Table of density of states near the Fermi level, volume per atom and density for crystals that contain molybdenum

For 8 crystals that contain molybdenum the calculated density of states near the Fermi level, volume per atom and density are given below. The calculations used OFR2 and were run in VASP. The mean atomic mass column comes from the formulas, not from the calculations.

| crystal | DOS within 0.2 eV of the Fermi level (states/eV per atom) | volume per atom (Å³) | density (g/cm³) | mean atomic mass (u) |
|---|---|---|---|---|
| Al4CuMo (I4/mmm) | 0.16 | 17.3 | 4.267 | 45 |
| HfMoSi (Ima2) | 0.56 | 16.1 | 10.424 | 101 |
| Pt5Mo (P-62m) | 1.18 | 15.1 | 19.647 | 179 |
| PtMo (Pmma) | 0.71 | 15.0 | 16.145 | 146 |
| Pd5Mo (P-62m) | 0.98 | 14.6 | 11.910 | 105 |
| V2FeMo (Heusler) | 0.46 | 12.7 | 8.277 | 63 |
| Cr2Mo2C3 (C2/m) | 0.68 | 10.5 | 7.500 | 47 |
| MoB (Cmcm) | 0.44 | 10.3 | 8.642 | 53 |

In most pairs of crystals, the one with the higher mean atomic mass also has the higher density of states near the Fermi level. For V2FeMo and Cr2Mo2C3 the order is different: V2FeMo has the higher mean atomic mass (63 u versus 47 u), while its density of states near the Fermi level (0.46 states/eV per atom) is lower than that of Cr2Mo2C3 (0.68 states/eV per atom). The highest density of states near the Fermi level in the table belongs to Pt5Mo (1.18 states/eV per atom), the lowest to Al4CuMo (0.16 states/eV per atom).